Calculated volumes per atom of crystals of space group Cm

For 12 crystals of space group Cm, we collect here the volumes per atom as obtained from PBE calculations carried out in VASP 6.6.1. The mean atomic mass is not a result of the calculations but follows directly from the chemical formula.

```
crystal   volume per atom (Å³)  mean atomic mass (u)
Sn2Te                     32.3                   122
ScInTeSe                  28.4                    92
Cd4Se3S                   28.9                    90
RbBr                      43.3                    83
Al3InAs4                  24.9                    62
RuWO4                     11.2                    58
Al2BAs3                   20.4                    48
Al3B2Sb                   14.8                    37
Al4Co                     17.0                    33
TiAl3                     16.3                    32
B3As                      11.5                    27
Mg                        23.0                    24
```

Among these crystals, RbBr has the largest volume per atom, at 43.3 Å³, while RuWO4 has the smallest, at 11.2 Å³. A larger volume per atom generally goes along with a higher mean atomic mass in this set. Among the departures from this tendency is Mg. Its volume per atom of 23.0 Å³ exceeds the 11.2 Å³ of RuWO4, whereas its mean atomic mass (24 u) is lower than the 58 u found for RuWO4. For the 3 entries that contain boron, the mean volume per atom comes to 15.6 Å³. The other entries average 25.0 Å³.